**Values of formation energy, volume per atom, Fermi velocity and density for a set of crystals of space group R3m**

This table lists the formation energy, volume per atom, Fermi velocity and density of 13 crystals of space group R3m. All values were calculated with PBEsol in the unnamed plane-wave code.

```
crystal   formation energy (eV/atom)  volume per atom (Å³)  mean Fermi velocity (×10⁵ m/s)  density (g/cm³)
HfTiSi                         -0.23                18.574                             2.5            7.583
MnCdSeS                        -0.42                19.275                             3.2            5.996
NaTiO2                         -2.49                10.472                             3.4            4.077
HfWSiC                         -0.36                13.990                             3.9           11.941
HfTaSiC                        -0.60                14.431                             4.4           11.493
HfWSnC                         -0.32                15.792                             4.8           12.961
HgGeSb2                         0.16                31.602                             4.9            6.788
CaZnGaPt                       -0.63                20.292                             5.8            7.575
BSbAsP                          0.25                20.344                             6.2            4.866
TiTaCN                         -1.22                10.209                             6.8           10.362
ZrTaCN                         -1.23                11.430                             7.6           10.831
HfTaCN                         -1.22                11.241                             7.8           14.235
CdGeBiP                         0.08                24.713                             8.8            7.139
```

Start with the extremes. CdGeBiP has the highest Fermi velocity in the table, at 8.8 ×10⁵ m/s. HfTiSi has the lowest, at 2.5 ×10⁵ m/s. Now compare density and Fermi velocity. In this table there is no clear relation between them. Look at the 3 crystals that contain nitrogen. On average their Fermi velocity is 7.4 ×10⁵ m/s. For all the others it is 4.8 ×10⁵ m/s.